# Worked example: change in volume per atom, distance to the site's neighbours and maximum atomic spin moment of point defects in crystals that contain oxygen

The table below lists the change in volume per atom, distance to the site's neighbours and maximum atomic spin moment of 9 point defects in crystals that contain oxygen, all calculated with PBEsol in Quantum ESPRESSO 7.5.

```
crystal    crystal structure                      defect  change in volume (%)  mean distance to neighbours (Å)  max. spin moment of an atom (μB)
ScAlIn2O6                 R3                    12.5% Ge                -0.370                           2.1734                             0.148
LiInO                 P4/mmm                      25% Co                 1.444                           1.8975                             0.925
ScAlO3                   R32  Pb-doped, cell of 40 atoms                 3.661                           2.2907                             0.143
ScGa2InO6              P-3m1  Cd-doped, cell of 30 atoms                 2.999                           2.1273                             0.218
LaAuO2                  R-3m                    14.3% Ni                -1.471                           1.7586                             0.817
SrTiO3      cubic perovskite                     4.17% N                 0.544                           1.9530                             0.442
Li2O            antifluorite  Cd-doped, cell of 48 atoms                 5.853                           2.2888                             0.093
LaYO3                   P3m1                    16.7% Zr                -0.295                           2.0497                             0.077
SiGeO4                    Cm                     16.7% B                -4.241                           1.4630                             0.234
```

At one end of the range of changes in volume per atom stands Cd-doped Li2O, with 5.853 %. At the other end is SiGeO4 with 16.7% B, with -4.241 %. As a general tendency, where the distance to the site's neighbours is larger, the change in volume per atom is larger too. This does not hold for every pair. Although the distance to the site's neighbours of ScAlIn2O6 with 12.5% Ge (2.1734 Å) is larger than that of LiInO with 25% Co (1.8975 Å), the change in volume per atom of ScAlIn2O6 with 12.5% Ge is smaller: -0.370 % against 1.444 %.